### Density and mean nearest-neighbour distance of crystals of space group I4_1/a that contain silver

For 7 crystals of space group I4_1/a that contain silver, the density and mean nearest-neighbour distance were obtained from PBEsol calculations in VASP and are collected in the following table. Unlike the other columns, the mean atomic mass is determined by the composition alone and was not calculated.

| crystal | mean atomic mass (u) | density (g/cm³) | mean nearest-neighbour distance (Å) |
|---|---|---|---|
| AgTcO4 | 44.8 | 5.7 | 1.84 |
| AgReO4 | 59.7 | 7.4 | 1.87 |
| AgIO4 | 49.8 | 6.1 | 1.93 |
| AgO | 61.9 | 7.8 | 2.04 |
| AgS4Br | 52.7 | 3.5 | 2.25 |
| AgS4I | 60.5 | 3.8 | 2.27 |
| In4Ag | 113.4 | 7.8 | 2.86 |

The smallest mean nearest-neighbour distance is obtained for AgTcO4, with 1.84 Å, and the largest for In4Ag, with 2.86 Å. In most cases, the mean atomic mass is higher where the mean nearest-neighbour distance is larger. This tendency does not hold for AgIO4 and AgReO4. Although AgIO4 has the larger mean nearest-neighbour distance of the two (1.93 Å against 1.87 Å), its mean atomic mass, 49.8 u, is lower than that of AgReO4, 59.7 u.